Density and volume per atom of crystals that contain titanium

For 14 crystals that contain titanium, the density and volume per atom were calculated with revPBE in Quantum ESPRESSO and are given in the table.

| crystal | structure | density (g/cm³) | volume per atom (Å³) |
|---|---|---|---|
| TiAlMoC | P-3m1 | 5.516 | 13.8 |
| Ba2TiNbO6 | Fm-3m | 6.157 | 13.8 |
| BaTiO3 | R3m | 5.572 | 13.9 |
| Ba2HfTiO6 | Fm-3m | 7.011 | 14.1 |
| TiCu2Mo | Pmmm | 7.926 | 14.2 |
| TiSi2 | Fddd | 4.024 | 14.3 |
| Ba2HfTiO6 | Amm2 | 6.795 | 14.6 |
| PbTiO3 | P4mm | 6.839 | 14.7 |
| TiNbCu2 | Pmmm | 7.455 | 14.9 |
| TiRh | WC type | 8.016 | 15.6 |
| TiRh | R-3m | 7.985 | 15.7 |
| TiSi2O6 | C2 | 2.328 | 15.9 |
| Ti6SiSnB | P-6 | 5.102 | 16.1 |
| TiSiO4 | I-4 | 1.836 | 21.1 |

Within this table, the volume per atom cannot be read from the density. All densities here are computed as mean atomic mass divided by volume per atom. Masses are in u and volumes in Å³. The factor 1.6605 converts the result to g/cm³.